### Point defects in crystals that contain bismuth, calculated distance to the site's neighbours and change in volume per atom

This memo covers 14 point defects in crystals that contain bismuth. Their distance to the site's neighbours and change in volume per atom were calculated with SevenNet using SevenNet-l3i5+D3(BJ), and the results are tabulated below.

| crystal | crystal structure | defect | mean distance to neighbours (Å) | change in volume (%) |
|---|---|---|---|---|
| BiSe | P-3m1 | 16.7% Pb | 3.074 | -0.7 |
| Ba3BiN | P6_3/mmc | 16.7% Al | 3.955 | 0.5 |
| BiSb3Te3Se3 | R3m | Cl-doped, cell of 30 atoms | 3.086 | 0.7 |
| BiSb3Se6 | R3m | 4.17% P | 2.704 | -0.9 |
| LiBiCl6 | R-3 | Na-doped, cell of 32 atoms | 2.768 | 3.1 |
| Li3Bi | Fm-3m | Sb-doped, cell of 32 atoms | 2.801 | -1.3 |
| AlBiO3 | R3c | Ga-doped, cell of 40 atoms | 1.980 | 1.2 |
| ZrCoBi | half-Heusler | Pb-doped, cell of 24 atoms | 2.688 | -0.1 |
| BiSbTe2Se | R3m | 14.3% Sn | 3.093 | 0.0 |
| AlInBi2 | P-4m2 | Si-doped, cell of 32 atoms | 2.720 | 0.1 |
| BiI | C2/m | S-doped, cell of 24 atoms | 2.657 | -2.4 |
| BaMg2Bi2 | P-3m1 | Se-doped, cell of 30 atoms | 2.849 | -1.4 |
| Bi3TeSe2 | P-3m1 | 25% P | 2.769 | -2.6 |
| Cs2AgBiBr6 | Fm-3m | Mg-doped, cell of 40 atoms | 2.713 | -2.6 |

In this table there is no clear relationship between change in volume per atom and distance to the site's neighbours.